Poisson's ratio, mean nearest-neighbour distance and transverse speed of sound in crystals that contain cobalt

I calculated the Poisson's ratio, mean nearest-neighbour distance and transverse speed of sound of 11 crystals that contain cobalt with SevenNet-l3i5, using SevenNet 0.13.0, and the table lists the results.

```
crystal                Poisson's ratio  mean nearest-neighbour distance (Å)  transverse speed of sound (km/s)
MnCo4Ni3 (P-4m2)                0.2682                                2.470                              3.19
TiCo6SiGe5 (P6mm)               0.3253                                2.422                              2.97
MnCoNiPt (Pmm2)                 0.3065                                2.498                              2.66
TiTa2Co9 (P-3m1)                0.3477                                2.556                              2.56
MnFe3CoPd3 (Pmm2)               0.3506                                2.548                              2.44
CoCu2 (I4/mmm)                  0.3722                                2.470                              2.43
Co5Pd3 (Pm)                     0.3754                                2.502                              2.32
NbCoSi (half-Heusler)           0.4117                                2.453                              2.27
CoCuPt (P3m1)                   0.3780                                2.538                              2.24
FeCo2Si6 (P-3m1)                0.4388                                2.311                              2.18
CoNiIrSi6 (Imm2)                0.4284                                2.344                              1.91
```

The Poisson's ratio ranges from 0.2682 for MnCo4Ni3 to 0.4388 for FeCo2Si6. I see a general tendency for the transverse speed of sound to be lower in crystals whose Poisson's ratio is higher. Compare TiCo6SiGe5 and MnCoNiPt. Although the Poisson's ratio of TiCo6SiGe5 (0.3253) is higher than that of MnCoNiPt (0.3065), the transverse speed of sound of TiCo6SiGe5 (2.97 km/s) is higher than that of MnCoNiPt (2.66 km/s). A mean Poisson's ratio of 0.3084 for the 3 crystals that contain manganese stands against a mean of 0.3847 for all others.